For 10 crystals that contain cadmium, the band gap on the k-point mesh, maximum atomic spin moment and formation energy were calculated with PBE+U using VASP 6.6.1. The results are collected in the following table. A gap below 0.1 eV counts as zero. These results do not indicate whether every crystal listed can be prepared, and some are purely hypothetical.

```
crystal	gap on the k-point mesh (eV)	max. spin moment of an atom (μB)	formation energy (eV/atom)
V6CdPb2O18 (R3m)	1.91	0.00	-2.12
CdNi3Sn4O12 (Im-3)	0.99	1.78	-1.66
Cd2NiWO6 (R-3)	2.40	1.80	-1.70
LiCdNiF6 (P-31c)	2.32	2.33	-2.42
SrCr4CdO8 (Immm)	0.56	2.95	-2.16
Mn2Cd3O7 (I4/mmm)	0.38	2.97	-1.42
Cd3FeGe2O8 (Pmc2_1)	0.78	3.76	-1.77
Mn9Zn2CdO16 (C2)	1.28	4.55	-1.97
V2MnCdO6 (Pc)	1.21	4.61	-2.15
Ba2EuCd3O6 (P6_322)	0.00	6.67	-2.07
```

Mn2Cd3O7 shows the highest formation energy, -1.42 eV/atom, whereas LiCdNiF6 shows the lowest, -2.42 eV/atom. The band gap on the k-point mesh and the formation energy do not appear to be related in any clear way here.